Below are 10 sheets that contain cadmium with their energy above the bulk and mean nearest-neighbour distance, each calculated in VASP using PBE+D3(BJ).

```
crystal	form	energy above the bulk (J/m²)	mean nearest-neighbour distance (Å)
CdSn5O6	2 layers	0.645	2.191
In2Cd2O5	single layer	0.374	2.250
ZnCdCl4	2 layers	0.206	2.513
MgCdCl4	2 layers	0.200	2.540
MgCd2Cl6	3 layers	0.199	2.549
CdSnS2	single layer	0.351	2.551
Cd2AsBr	2 layers	0.295	2.647
Cd2HgCl6	2 layers	0.199	2.662
CdGe2SnTe2	2 layers	0.661	2.697
CdPbTe2	2 layers	0.339	2.897
```

The largest mean nearest-neighbour distance belongs to CdPbTe2 (2.897 Å), the smallest to CdSn5O6 (2.191 Å). In this set, energies above the bulk do not follow mean nearest-neighbour distances in any clear way.